Calculations with PBE in VASP provide the band gap and minimum optical phonon frequency of 8 crystals of space group P-4m2, which are given in the table below.

\begin{tabular}{lrr}
\hline
crystal & band gap (eV) & min. optical phonon at Γ (cm⁻¹) \\
\hline
GeSiC2 & 1.502 & 281.8 \\
Al3InAs4 & 1.029 & 56.8 \\
GaIn3Bi2As2 & 0.000 & 24.3 \\
Ga4AsP3 & 1.167 & 77.2 \\
GaSbAs2 & 0.000 & 36.5 \\
GaBSb2 & 0.000 & 70.5 \\
Li2ZnCdP2 & 0.954 & 86.7 \\
ZrHfS4 & 0.829 & -69.3 \\
\hline
\end{tabular}

The 4 crystals that contain gallium have a mean band gap of 0.292 eV, while the others have one of 1.079 eV. As the minimum optical phonon frequency increases, the band gap mostly increases too. An exception is GaSbAs2. Its minimum optical phonon frequency of 36.5 cm⁻¹ exceeds the -69.3 cm⁻¹ of ZrHfS4, but its band gap, 0.000 eV, is smaller than that of ZrHfS4, 0.829 eV.

With PBE, calculated band gaps usually come out smaller than the measured values. In the table of phonon frequencies, a negative value denotes an imaginary frequency. Its presence means that the structure is not stable in this form.